Computed band gap on the k-point mesh and maximum atomic spin moment in crystals that contain fluorine

We calculated the band gap on the k-point mesh and maximum atomic spin moment of 13 crystals that contain fluorine with r2SCAN in VASP and give the results in the table. These values rest on structures relaxed earlier with PBE+U. Zero stands for any gap under 0.1 eV. Mean atomic masses are given for comparison. They follow from the formula and are not an output of the calculations.

| crystal | mean atomic mass (u) | gap on the k-point mesh (eV) | max. spin moment of an atom (μB) |
|---|---|---|---|
| NaZr2MnF11 (C2/m) | 31.29 | 3.6 | 4.64 |
| Cs2NiF4 (I4/mmm) | 57.21 | 3.0 | 1.74 |
| K3Fe2F9 (P-62c) | 28.57 | 2.7 | 4.24 |
| LiV2AgF8 (Cmcm) | 30.72 | 1.3 | 1.90 |
| KCo2F7 (Cmmm) | 29.00 | 1.2 | 3.16 |
| Cs2VF5 (Cmcm) | 51.47 | 1.2 | 1.84 |
| Rb2NaCoF6 (I4/mmm) | 36.68 | 1.1 | 3.23 |
| VMnTlF7 (Cmcm) | 44.32 | 0.7 | 4.58 |
| NaVF4 (P2_1/c) | 24.99 | 0.7 | 1.87 |
| Rb2Fe3SnF12 (R-3m) | 38.06 | 0.3 | 3.70 |
| Sr2MnO3F (P4/nmm) | 42.45 | 0.0 | 3.66 |
| VCrO2F2 (C2/c) | 28.82 | 0.0 | 2.95 |
| KFe2F6 (C2/c) | 29.42 | 0.0 | 4.17 |

There is no clear connection here between the mean atomic mass and the band gap on the k-point mesh.